The table lists the electron affinity, ionisation energy and minimum direct gap of 7 films with (10-10) faces. All values were calculated with r2SCAN+D4 in VASP. Structure relaxation was done separately, with r2SCAN.

| crystal | crystal structure | film | electron affinity (eV) | ionisation energy (eV) | minimum direct gap (eV) |
|---|---|---|---|---|---|
| SiC(10-10) | wurtzite | 5.3 Å, H-capped | 1.391 | 5.25 | 4.0 |
| CsCdBr3(10-10) | P6_3/mmc | 19.8 Å | 2.422 | 6.08 | 3.7 |
| Al5GaN6(10-10) | P31m | 14.1 Å | 2.523 | 6.02 | 3.5 |
| CdTe(10-10) | wurtzite | 4.0 Å | 3.416 | 5.56 | 2.1 |
| CdSe(10-10) | wurtzite | 3.7 Å | 3.709 | 5.83 | 2.1 |
| HgS(10-10) | wurtzite | 3.6 Å | 4.420 | 5.58 | 1.2 |
| BP(10-10) | wurtzite | 13.8 Å | 4.420 | 5.09 | 1.7 |

Crystals with a larger electron affinity mostly have a smaller minimum direct gap. The minimum direct gap ranges from 1.2 eV for HgS(10-10) to 4.0 eV for SiC(10-10).